We report calculated bulk modulus and static permittivity for 7 crystals that contain lanthanum. Calculations used PBEsol in the unnamed plane-wave code.

| crystal | structure | bulk modulus (GPa) | static relative permittivity |
|---|---|---|---|
| La2BrCl5 | Pm | 34.9 | 9.3 |
| La2HSeSF | P-6m2 | 87.0 | 16.7 |
| LaY2H6F3 | R-3m | 68.1 | 15.0 |
| La2MgSiO6 | R-3 | 176.2 | 25.1 |
| La2Br5Cl | Pm | 31.9 | 9.7 |
| LaCuO2 | P6_3/mmc | 109.9 | 12.5 |
| La2YH6F3 | R-3m | 63.4 | 14.2 |

The data show a general trend of bulk modulus rising with static permittivity. LaY2H6F3 deviates from this trend: its static permittivity (15.0) exceeds that of LaCuO2 (12.5), yet its bulk modulus (68.1 GPa) is lower than that of LaCuO2 (109.9 GPa). The bulk modulus of La2MgSiO6, 176.2 GPa, is the maximum of the set. The minimum, 31.9 GPa, belongs to La2Br5Cl.